The mean nearest-neighbour distance, elastic constant C33, Poisson's ratio and shear modulus in this table came from LDA calculations run in VASP 6.6.1, one for each of the 19 crystals that contain niobium.

<table>
<tr><th>crystal</th><th>structure</th><th>mean nearest-neighbour distance (Å)</th><th>C33 (GPa)</th><th>Poisson's ratio</th><th>shear modulus (GPa)</th></tr>
<tr><td>NbB2</td><td>P6/mmm</td><td>1.9902</td><td>488</td><td>0.207</td><td>229.42</td></tr>
<tr><td>NbN</td><td>I4_1md</td><td>2.1952</td><td>679</td><td>0.207</td><td>257.95</td></tr>
<tr><td>Ta2NbN3</td><td>R32</td><td>2.2022</td><td>872</td><td>0.221</td><td>254.07</td></tr>
<tr><td>TaNbN2</td><td>P-6m2</td><td>2.2044</td><td>863</td><td>0.224</td><td>248.20</td></tr>
<tr><td>NaNbSeS</td><td>P-6m2</td><td>2.5905</td><td>138</td><td>0.243</td><td>51.33</td></tr>
<tr><td>K2TaNbO6</td><td>P4/mmm</td><td>2.1414</td><td>471</td><td>0.246</td><td>129.42</td></tr>
<tr><td>HfNbN2</td><td>P-6m2</td><td>2.1967</td><td>644</td><td>0.260</td><td>187.30</td></tr>
<tr><td>NbAlPb2O6</td><td>P4/mmm</td><td>2.0649</td><td>321</td><td>0.264</td><td>111.47</td></tr>
<tr><td>Na2TaNbO6</td><td>R3</td><td>2.0017</td><td>237</td><td>0.280</td><td>75.44</td></tr>
<tr><td>BaNbSO2</td><td>P4/mmm</td><td>2.2994</td><td>254</td><td>0.285</td><td>73.33</td></tr>
<tr><td>HfNbN2</td><td>P4/mmm</td><td>2.2037</td><td>704</td><td>0.286</td><td>163.43</td></tr>
<tr><td>K2TaNbS6</td><td>P4/mmm</td><td>2.5836</td><td>192</td><td>0.294</td><td>44.33</td></tr>
<tr><td>SrNbSeO2</td><td>P4/mmm</td><td>2.2963</td><td>220</td><td>0.307</td><td>59.63</td></tr>
<tr><td>K2TaNbSe6</td><td>P4/mmm</td><td>2.7115</td><td>148</td><td>0.316</td><td>31.92</td></tr>
<tr><td>NbMo2</td><td>I4/mmm</td><td>2.7176</td><td>441</td><td>0.321</td><td>106.33</td></tr>
<tr><td>SrNbTeO2</td><td>P4/mmm</td><td>2.3733</td><td>173</td><td>0.325</td><td>44.37</td></tr>
<tr><td>CaNbSO2</td><td>P4/mmm</td><td>2.2277</td><td>241</td><td>0.331</td><td>57.60</td></tr>
<tr><td>KNbO3</td><td>R3m</td><td>2.0937</td><td>278</td><td>0.340</td><td>61.29</td></tr>
<tr><td>NbO2</td><td>rutile</td><td>1.9996</td><td>362</td><td>0.340</td><td>96.30</td></tr>
</table>

For elastic constant C33, the range ran from 138 GPa for NaNbSeS up to 872 GPa for Ta2NbN3. When we lined up shear modulus against elastic constant C33, the crystals with a higher shear modulus mostly had a higher elastic constant C33 too, though not in every case. An exception we marked was NbB2. Its shear modulus of 229.42 GPa was higher than the 163.43 GPa of HfNbN2 (P4/mmm), but its elastic constant C33 of 488 GPa came out lower than the 704 GPa of HfNbN2 (P4/mmm). The 5 crystals that contain nitrogen had a mean elastic constant C33 of 752 GPa, compared with 283 GPa for the others.